**Calculated gap between filled and empty levels and maximum atomic spin moment of point defects in crystals that contain barium**

Listed below are 8 point defects in crystals that contain barium together with their gap between filled and empty levels and maximum atomic spin moment, as calculated in the unnamed code at the r2SCAN+D4 level.

| crystal | crystal structure | defect | gap between filled and empty levels (eV) | max. spin moment of an atom (μB) |
|---|---|---|---|---|
| BaO2 | I4/mmm | far pair of B dopants, cell of 24 atoms | 0.13 | 0.08 |
| Ba3CaCl4F4 | I4mm | Cl vacancy (13-fold site), cell of 23 atoms | 0.85 | 0.02 |
| BaSi2 | Pnma | 6.25% Cl | 0.31 | 0.13 |
| Ba2SiO4 | Pnma | Ba vacancy (20-fold site), cell of 27 atoms | 0.04 | 0.50 |
| Ba2BiSbCl2O4 | Amm2 | Cl vacancy (21-fold site), cell of 29 atoms | 0.58 | 0.02 |
| BaAl2Se2S2 | Cccm | As-doped, cell of 28 atoms | 0.62 | 0.39 |
| BaCu3O4 | Cmmm | 16.7% Li | 0.00 | 0.58 |
| BaCu2O2 | I4_1/amd | Cd-doped, cell of 30 atoms | 0.10 | 0.12 |

The largest gap between filled and empty levels in the table belongs to the Cl vacancy in Ba3CaCl4F4, at 0.85 eV, and the smallest to BaCu3O4 with 16.7% Li, at 0.00 eV. As a general trend, a crystal with a larger maximum atomic spin moment tends to have a smaller gap between filled and empty levels. The trend does not hold for As-doped BaAl2Se2S2 and BaO2 (far pair of B dopants). Although the maximum atomic spin moment of As-doped BaAl2Se2S2 is larger (0.39 μB against 0.08 μB), its gap between filled and empty levels of 0.62 eV is larger than the 0.13 eV of BaO2 (far pair of B dopants).